Using UPET 0.3.1 at the PET-OMat-S level, we have calculated the elastic constant C12 and elastic constant C11 of 8 crystals of space group I4mm. The results are collected in the table below.

```
crystal,C12 (GPa),C11 (GPa)
CoNiRuSi6,105.44,196.3
ZrTi3NbN5,208.30,445.6
CoCuPt,94.90,321.1
SmInRh2Bi,61.43,75.9
NiCu4Ag2,102.11,152.7
YCdPt,78.99,116.5
Ti2Nb2VN5,232.86,468.4
SrNiGe3,56.24,107.7
```

In broad terms, the elastic constant C12 tends to be higher where the elastic constant C11 is higher. One exception is CoCuPt relative to CoNiRuSi6. The elastic constant C11 is 321.1 GPa for CoCuPt and 196.3 GPa for CoNiRuSi6, but the elastic constant C12 of CoCuPt, 94.90 GPa, is lower than the 105.44 GPa of CoNiRuSi6. The highest elastic constant C12 in the table belongs to Ti2Nb2VN5 (232.86 GPa), and the lowest to SrNiGe3 (56.24 GPa).